Computed maximum zone-centre phonon frequency without LO shift, basal-plane thermal expansion coefficient at 300 K, elastic constant C33 and Grüneisen parameter of crystals of space group R-3m

The table below lists maximum zone-centre phonon frequency without LO shift, basal-plane thermal expansion coefficient at 300 K, elastic constant C33 and Grüneisen parameter for 7 crystals of space group R-3m, all calculated with PET-OMAD-S in UPET.

```
crystal    max. phonon at Γ, no LO shift (cm⁻¹)  basal-plane thermal expansion coefficient at 300 K (×10⁻⁶/K)  C33 (GPa)  Grüneisen parameter at 300 K
NaBiS2                                   257.58                                                            17      60.64                           1.7
NaScSe2                                  279.30                                                            17      69.95                           1.4
Ni3Pb2Se2                                298.07                                                            29      96.30                           2.1
Ni3Pb2S2                                 369.19                                                             0     101.65                           1.6
RbTlO2                                   408.76                                                            16     128.20                           1.7
K4ZnP2                                   416.04                                                            35      42.62                           1.2
YScIn2N4                                 571.21                                                             9     310.05                           1.8
```

In most cases a larger basal-plane thermal expansion coefficient at 300 K goes along with a lower elastic constant C33. Compare Ni3Pb2Se2 with NaBiS2: Ni3Pb2Se2 has the larger basal-plane thermal expansion coefficient at 300 K, 29 ×10⁻⁶/K against 17 ×10⁻⁶/K, and still its elastic constant C33 is higher, 96.30 GPa against 60.64 GPa. The highest elastic constant C33 in the table belongs to YScIn2N4, at 310.05 GPa, and the lowest to K4ZnP2, at 42.62 GPa.